## Survey of crystals that contain germanium: longitudinal speed of sound, elastic constant C12, density and mean nearest-neighbour distance

This table gives calculated longitudinal speed of sound, elastic constant C12, density and mean nearest-neighbour distance for 14 crystals that contain germanium. The method is MACE-MPA-0+D3(BJ), and the program is MACE.

<table>
<tr><th>crystal</th><th>structure</th><th>longitudinal speed of sound (km/s)</th><th>C12 (GPa)</th><th>density (g/cm³)</th><th>mean nearest-neighbour distance (Å)</th></tr>
<tr><td>ScNbSiGeO8</td><td>I-4m2</td><td>8.25</td><td>95</td><td>4.567</td><td>1.761</td></tr>
<tr><td>Mg2TiGeO6</td><td>R3</td><td>8.07</td><td>132</td><td>4.352</td><td>1.907</td></tr>
<tr><td>GeC</td><td>zinc blende</td><td>7.53</td><td>129</td><td>5.798</td><td>1.989</td></tr>
<tr><td>MgGeN2</td><td>R3m</td><td>7.14</td><td>79</td><td>4.258</td><td>1.885</td></tr>
<tr><td>Zr2GeSnO8</td><td>I-42m</td><td>7.08</td><td>159</td><td>6.261</td><td>1.965</td></tr>
<tr><td>SiGeSn2O8</td><td>I-4</td><td>6.76</td><td>208</td><td>6.309</td><td>1.791</td></tr>
<tr><td>ZrSiGePbO8</td><td>I-4</td><td>6.38</td><td>156</td><td>6.750</td><td>1.805</td></tr>
<tr><td>Cd2SiGeN4</td><td>I-4</td><td>6.21</td><td>137</td><td>6.343</td><td>1.899</td></tr>
<tr><td>Ca3GeO</td><td>Pm-3m</td><td>6.14</td><td>31</td><td>3.293</td><td>2.557</td></tr>
<tr><td>Zn4SiGeO8</td><td>I-4</td><td>6.02</td><td>108</td><td>4.850</td><td>1.787</td></tr>
<tr><td>TiNiGe</td><td>half-Heusler</td><td>5.98</td><td>110</td><td>6.794</td><td>2.423</td></tr>
<tr><td>SiGeO4</td><td>I-4</td><td>4.40</td><td>−18</td><td>2.957</td><td>1.656</td></tr>
<tr><td>Zn4Si3GeSb8</td><td>P-4</td><td>3.95</td><td>53</td><td>5.252</td><td>2.601</td></tr>
<tr><td>MgCu2GeTe4</td><td>I-4</td><td>3.45</td><td>41</td><td>5.428</td><td>2.591</td></tr>
</table>

Crystals with a higher density mostly have a higher elastic constant C12 as well. The tendency does not hold for TiNiGe and Zr2GeSnO8. The density of TiNiGe is higher (6.794 g/cm³ against 6.261 g/cm³), but its elastic constant C12 is lower (110 GPa against 159 GPa). SiGeSn2O8 has the highest elastic constant C12 in the table, 208 GPa, and SiGeO4 has the lowest, at −18 GPa.